We calculate the net spin moment per atom and work function of 9 films with (001) faces with PBE, using Quantum ESPRESSO, and collect the results in the table below. Before these calculations, another method, PBEsol, relaxed the structures.

| crystal | crystal structure | film | net moment per atom (μB) | work function (eV) |
|---|---|---|---|---|
| Ni3Pd2(001) | – | 9 Å, Pd at the surface | 0.48 | 5.1 |
| Fe(001) | fcc | 10.2 Å | 1.82 | 4.8 |
| VO2(001) | P4_2/mnm | 7.0 Å | 0.20 | 4.7 |
| NiCu(001) | P4/nmm | 21.1 Å | 0.21 | 4.6 |
| MgNiO2(001) | – | 8 Å, Ni at the surface | 0.43 | 4.5 |
| Co2Rh(001) | – | 12 Å, Co at the surface | 1.38 | 4.4 |
| CrGeTe2(001) | Pnnm | 8.1 Å | 1.00 | 4.3 |
| ScMn2Se3(001) | – | 8 Å, Mn at the surface | 1.51 | 4.0 |
| Sr2VO4(001) | I4/mmm | 12.6 Å | 0.11 | 1.8 |

If you sort by net spin moment per atom, the work functions come out with no clear pattern. The net spin moment per atom ranges from 0.11 μB for Sr2VO4(001) up to 1.82 μB for Fe(001). Averaged over the 3 crystals that contain oxygen, the net spin moment per atom comes to 0.25 μB. The other crystals give a mean of 1.07 μB.